The volume per atom, density and formation energy of 10 crystals that contain vanadium were computed with SevenNet-0. SevenNet 0.13.0 was used for all runs, and the table shows the results.

| crystal | structure | volume per atom (Å³) | density (g/cm³) | formation energy (eV/atom) |
|---|---|---|---|---|
| Ti6TaVC4 | Cm | 13.144 | 6.0 | -0.67 |
| VMoC2 | P-3m1 | 9.848 | 7.2 | -0.28 |
| Ta3V2N5 | P-6m2 | 10.200 | 11.6 | -0.96 |
| V3Cr3Si2 | R32 | 12.171 | 6.2 | -0.51 |
| V3B2 | P4/mbm | 9.940 | 5.8 | -0.74 |
| Lu2VAsS8 | I-4m2 | 24.029 | 4.2 | -0.91 |
| VMoN2 | P-6m2 | 9.460 | 7.7 | -0.60 |
| VSi3 | Pm-3n | 13.458 | 4.2 | -0.12 |
| HfVSe4 | Pc | 22.216 | 6.8 | -0.85 |
| ZrVGe4 | F222 | 16.572 | 7.2 | -0.35 |

The formation energy ranges from -0.96 eV/atom for Ta3V2N5 to -0.12 eV/atom for VSi3. In this table, the volume per atom and the formation energy show no clear relation. Compare VMoC2 (volume per atom 9.848 Å³, formation energy -0.28 eV/atom) with V3B2 (volume per atom 9.940 Å³, formation energy -0.74 eV/atom). The volumes per atom nearly match, the formation energies do not.